**Calculated values of formation energy, density and mean nearest-neighbour distance for crystals that contain selenium**

For 11 crystals that contain selenium, we calculated the formation energy, density and mean nearest-neighbour distance with MACE-MPA-0, using MACE. The results are given below. Unlike the other columns, the mean atomic mass is derived from the formula rather than calculated.

```
crystal,structure,formation energy (eV/atom),density (g/cm³),mean nearest-neighbour distance (Å),mean atomic mass (u)
Ir3Se8,R-3,-0.3116,9.04,2.49,109.9
InAgTeSe,I2_12_12_1,-0.3741,5.56,2.71,107.3
Ba2GeTeSe2S,Pm,-1.3114,4.71,2.63,95.0
Cd2SeS,Pmn2_1,-0.6371,4.95,2.61,84.0
Li3TaTe2Se2,Cc,-0.8854,3.75,2.54,76.9
AlInSe2,Pmmm,-0.5114,5.14,2.66,74.9
Hf2Sn2SeS7,P1,-0.8007,5.90,2.56,74.8
EuZn2SeC,P3m1,-0.2264,6.93,2.31,74.7
AlCuSe2,I-42d,-0.6382,4.63,2.43,62.1
Na2ZnSe2,Ibam,-0.9496,3.65,2.67,53.9
Mg8SeS7,P3m1,-1.4000,2.18,2.48,31.1
```

Ir3Se8 has the highest density in the table, and Mg8SeS7 has the lowest density. Crystals with a higher density tend to have a higher formation energy as well. The trend does not hold for Ba2GeTeSe2S and Li3TaTe2Se2. Although the density of Ba2GeTeSe2S is higher (4.71 g/cm³ compared with 3.75 g/cm³), its formation energy is lower, at -1.3114 eV/atom against -0.8854 eV/atom. Ba2GeTeSe2S and AlCuSe2 have nearly the same density (4.71 g/cm³ and 4.63 g/cm³) but clearly different values of the formation energy (-1.3114 eV/atom and -0.6382 eV/atom).